This table gives the density and mean nearest-neighbour distance of 10 crystals of three elements as calculated with PET-OMat-S in UPET. No calculation enters the mean atomic mass, which follows from the composition given by each formula.

```json
[
  {"crystal": "LiPdPt3 (R3m)", "density (g/cm³)": 15.548, "mean atomic mass (u)": 139.72, "mean nearest-neighbour distance (Å)": 2.70},
  {"crystal": "CsGeI3 (P2_1/m)", "density (g/cm³)": 3.965, "mean atomic mass (u)": 117.25, "mean nearest-neighbour distance (Å)": 3.01},
  {"crystal": "YAgGe (P-62m)", "density (g/cm³)": 7.118, "mean atomic mass (u)": 89.80, "mean nearest-neighbour distance (Å)": 2.82},
  {"crystal": "Sc2CdSe4 (spinel)", "density (g/cm³)": 4.698, "mean atomic mass (u)": 74.03, "mean nearest-neighbour distance (Å)": 2.68},
  {"crystal": "CdGe4S5 (I4/mmm)", "density (g/cm³)": 4.607, "mean atomic mass (u)": 56.32, "mean nearest-neighbour distance (Å)": 2.67},
  {"crystal": "Ti4Al3Ru (Im-3m)", "density (g/cm³)": 4.921, "mean atomic mass (u)": 46.69, "mean nearest-neighbour distance (Å)": 2.74},
  {"crystal": "Cr2CoO4 (spinel)", "density (g/cm³)": 4.933, "mean atomic mass (u)": 32.42, "mean nearest-neighbour distance (Å)": 2.01},
  {"crystal": "Sc3AlN4 (I4/mmm)", "density (g/cm³)": 4.153, "mean atomic mass (u)": 27.23, "mean nearest-neighbour distance (Å)": 2.16},
  {"crystal": "FePO4 (P3_121)", "density (g/cm³)": 2.778, "mean atomic mass (u)": 25.14, "mean nearest-neighbour distance (Å)": 1.60},
  {"crystal": "Be4TeO7 (F-43m)", "density (g/cm³)": 4.072, "mean atomic mass (u)": 22.97, "mean nearest-neighbour distance (Å)": 1.67}
]
```

The mean atomic mass and the mean nearest-neighbour distance move mostly in the same direction: a higher mean atomic mass usually goes with a larger mean nearest-neighbour distance. The tendency does not hold for LiPdPt3 compared with YAgGe. With 139.72 u its mean atomic mass is higher than the 89.80 u of YAgGe, while its mean nearest-neighbour distance of 2.70 Å is smaller than 2.82 Å. The mean nearest-neighbour distance spans from 1.60 Å for FePO4 to 3.01 Å for CsGeI3.